### Calculated band gap and surface energy of films that contain magnesium

For 7 films that contain magnesium, the band gap and surface energy were calculated with PBE. The calculations were run in ABINIT 10.8.3, and the results are collected in the table below.

| crystal | crystal structure | film | band gap (eV) | surface energy (J/m²) |
|---|---|---|---|---|
| MgTe(10-10) | wurtzite | 4.0 Å | 2.85 | 0.246 |
| Mg2AsI(11-20) | R3m | 8.9 Å | 1.34 | 0.253 |
| CaMgF4(010) | Cmmm | 10.7 Å | 5.62 | 0.500 |
| MgZnF4(100) | P-42_1m | 4.7 Å | 4.73 | 0.512 |
| MgAl4(10-11) | R-3m | 10.1 Å | 0.00 | 0.825 |
| MgAlGaO4(11-20) | R3m | 7.9 Å | 2.36 | 0.880 |
| MgO(001) | rock salt | 8.5 Å | 3.56 | 0.893 |

The band gap ranges from 0.00 eV for MgAl4(10-11) to 5.62 eV for CaMgF4(010). There is no discernible relation between the surface energy and the band gap in these data.